## Crystals that contain aluminium: calculated bulk modulus and longitudinal speed of sound

The table below summarises the bulk modulus and longitudinal speed of sound of 12 crystals that contain aluminium. All values were obtained from PET-OMat-S+D3(BJ) calculations performed in UPET 0.3.1.

| crystal | structure | bulk modulus (GPa) | longitudinal speed of sound (km/s) |
|---|---|---|---|
| ScAl2Ga2N5 | P1 | 220.6 | 8.814 |
| ScAlInN3 | C2/m | 208.1 | 8.006 |
| Y2ScAlN4 | C2/m | 183.9 | 7.979 |
| Al3As2P | P6_3mc | 77.8 | 6.338 |
| AlGa2SbP2 | Cm | 70.2 | 5.391 |
| AlGaInAs3 | Pm | 63.5 | 4.665 |
| AlIn4As5 | I-4m2 | 56.7 | 4.219 |
| AlGaInSb2As | Pm | 51.8 | 4.123 |
| Sr2Al3InS8 | Pm | 39.6 | 4.767 |
| AlF3 | R-3c | 39.1 | 6.219 |
| Al3GaCd2Se8 | C2 | 38.4 | 3.743 |
| Sr2AlIn3S8 | Pm | 37.9 | 4.137 |

A higher bulk modulus is, for the most part, accompanied by a higher longitudinal speed of sound. One exception is AlGaInAs3 relative to AlF3. The bulk modulus is 63.5 GPa for AlGaInAs3 and 39.1 GPa for AlF3, but the longitudinal speed of sound of AlGaInAs3, 4.665 km/s, is lower than the 6.219 km/s of AlF3.

Among the 3 crystals that contain scandium, the mean longitudinal speed of sound is 8.266 km/s. The remaining crystals have a mean of 4.845 km/s. For AlF3 and Al3GaCd2Se8, the bulk modulus differs only slightly (39.1 GPa versus 38.4 GPa), while the longitudinal speed of sound differs clearly (6.219 km/s versus 3.743 km/s). Of the crystals considered, ScAl2Ga2N5 has the highest longitudinal speed of sound, at 8.814 km/s, whereas Al3GaCd2Se8 has the lowest, at 3.743 km/s.